The maximum zone-centre phonon frequency without LO shift and Debye temperature of 15 crystals of space group I-4m2 were calculated with GFN1-xTB in tblite 0.8.0, and the results are collected in the following table.

```json
[
  {"crystal": "Si4GeC5", "max. phonon at Γ, no LO shift (cm⁻¹)": 754, "elastic Debye temperature (K)": 890.57},
  {"crystal": "B5SbAs2P2", "max. phonon at Γ, no LO shift (cm⁻¹)": 755, "elastic Debye temperature (K)": 683.19},
  {"crystal": "Al5AsP4", "max. phonon at Γ, no LO shift (cm⁻¹)": 424, "elastic Debye temperature (K)": 446.55},
  {"crystal": "Al3AsP2", "max. phonon at Γ, no LO shift (cm⁻¹)": 405, "elastic Debye temperature (K)": 420.42},
  {"crystal": "AlGa2P3", "max. phonon at Γ, no LO shift (cm⁻¹)": 385, "elastic Debye temperature (K)": 403.20},
  {"crystal": "AlGa2AsP2", "max. phonon at Γ, no LO shift (cm⁻¹)": 370, "elastic Debye temperature (K)": 360.77},
  {"crystal": "Si4GeSn", "max. phonon at Γ, no LO shift (cm⁻¹)": 455, "elastic Debye temperature (K)": 349.89},
  {"crystal": "Si4Ge5Sn", "max. phonon at Γ, no LO shift (cm⁻¹)": 344, "elastic Debye temperature (K)": 328.50},
  {"crystal": "Al2InAsP2", "max. phonon at Γ, no LO shift (cm⁻¹)": 389, "elastic Debye temperature (K)": 316.91},
  {"crystal": "Al2In3P5", "max. phonon at Γ, no LO shift (cm⁻¹)": 376, "elastic Debye temperature (K)": 313.56},
  {"crystal": "Al3Ga4As6P", "max. phonon at Γ, no LO shift (cm⁻¹)": 392, "elastic Debye temperature (K)": 309.74},
  {"crystal": "Si2Ge3Sn", "max. phonon at Γ, no LO shift (cm⁻¹)": 340, "elastic Debye temperature (K)": 305.69},
  {"crystal": "AlIn2P3", "max. phonon at Γ, no LO shift (cm⁻¹)": 365, "elastic Debye temperature (K)": 305.13},
  {"crystal": "Ga5As4P", "max. phonon at Γ, no LO shift (cm⁻¹)": 313, "elastic Debye temperature (K)": 289.83},
  {"crystal": "AlGa4SbAs4", "max. phonon at Γ, no LO shift (cm⁻¹)": 326, "elastic Debye temperature (K)": 264.05}
]
```

The highest maximum zone-centre phonon frequency without LO shift in the table belongs to B5SbAs2P2 (755 cm⁻¹), the lowest maximum zone-centre phonon frequency without LO shift to Ga5As4P (313 cm⁻¹). Debye temperature and maximum zone-centre phonon frequency without LO shift are positively correlated in this set: crystals whose Debye temperature is higher mostly have a higher maximum zone-centre phonon frequency without LO shift. AlGa2AsP2 and Al3Ga4As6P run counter to this tendency. With 360.77 K, AlGa2AsP2 has a higher Debye temperature than Al3Ga4As6P with 309.74 K, but a lower maximum zone-centre phonon frequency without LO shift: 370 cm⁻¹ compared with 392 cm⁻¹.